Computed Debye temperature, elastic constant C44 and Poisson's ratio for crystals of space group I4/mmm

Below are the Debye temperature, elastic constant C44 and Poisson's ratio of 7 crystals of space group I4/mmm. All values were calculated with PBEsol in the unnamed code.

```
crystal  elastic Debye temperature (K)  C44 (GPa)  Poisson's ratio
CsCr2P2                          278.5      19.75            0.241
MoSn2                            390.2     115.73            0.215
V4W3                             269.3      20.63            0.410
YNi2Si2                          480.9      89.35            0.284
Ca2Sb                            286.9      24.26            0.205
W3Si4                            557.0     223.08            0.193
Ta8W                             275.7      79.85            0.338
```

The lowest Poisson's ratio in the table belonged to W3Si4 (0.193), the highest to V4W3 (0.410). Crystals with a higher Poisson's ratio mostly had a lower Debye temperature. A counterexample was YNi2Si2 compared with Ca2Sb. Its Poisson's ratio of 0.284 exceeded the 0.205 of Ca2Sb, but its Debye temperature of 480.9 K was higher than the 286.9 K of Ca2Sb. For the crystals that contain tungsten, 3 in all, the mean Poisson's ratio came to 0.314. The others averaged 0.236.